For 16 crystals of space group P-43m, the table gives the effective electron mass, lattice parameter a and effective hole mass. These values come from calculations with LDA, carried out in SIESTA 5.4.2. Unlike the other columns, the mean atomic mass needs no calculation beyond the chemical formula.

```
crystal      electron mass (mₑ)   a (Å)  mean atomic mass (u)  hole mass (mₑ)
Ti4PdPt3Si4                0.49  5.8019                 82.96            0.80
Cu4BrCl3                   0.23  5.3207                 55.05            0.74
NbCu3S4                    1.21  5.3712                 51.47            0.72
Cu4ICl3                    0.24  5.4250                 60.93            0.69
Ti4PdPt3Ge4                0.52  5.8797                 97.80            0.69
NaLi7Se4                   0.38  6.0112                 32.29            0.61
Cu4Br3Cl                   0.19  5.4705                 66.17            0.58
Y2Mg3As4                   0.40  6.3068                 61.16            0.44
LiZnN                      0.18  4.8774                 28.78            0.43
Tl4SnS4                    0.36  6.2788                118.27            0.36
Si3As4                     0.27  5.3012                 54.85            0.32
Zn3CdO4                    0.09  4.6270                 46.57            0.28
Al3InAs4                   0.15  5.7561                 61.93            0.21
GaAl3As4                   0.14  5.6580                 56.29            0.19
Cd4Te3Se                   0.05  6.2891                113.93            0.13
Cd4TeSe3                   0.04  6.0910                101.77            0.12
```

The effective electron mass and the effective hole mass tend to move together. A larger effective electron mass usually comes with a larger effective hole mass, but not in every case. One exception is Y2Mg3As4 compared with Cu4BrCl3. Although the effective electron mass of Y2Mg3As4 is larger, at 0.40 mₑ against 0.23 mₑ, its effective hole mass of 0.44 mₑ is smaller than the 0.74 mₑ of Cu4BrCl3.